### Sheets that contain tellurium: electron affinity and minimum direct gap

Below are electron affinity and minimum direct gap for 6 sheets that contain tellurium. The values come from HSE06+D3(BJ) calculations run in VASP. Before these calculations, all structures had been relaxed with PBE+D3(BJ).

```
crystal	form	electron affinity (eV)	minimum direct gap (eV)
Sb2Te3	3 layers	4.3	0.4
BiSb3Te6	2 layers	4.2	0.7
Bi3SbTe6	2 layers	4.3	0.8
Bi2Te3	2 layers	4.3	0.9
Sb2Te2Se	single layer	4.1	1.3
InTe	3 layers	3.8	1.4
```

1.4 eV for InTe is the largest minimum direct gap listed. The smallest is 0.4 eV, for Sb2Te3. Mostly, the electron affinity is smaller in crystals whose minimum direct gap is larger. The tendency does not always hold. For Bi2Te3, the minimum direct gap is larger than for BiSb3Te6 (0.9 eV against 0.7 eV), and still its electron affinity is larger (4.3 eV against 4.2 eV).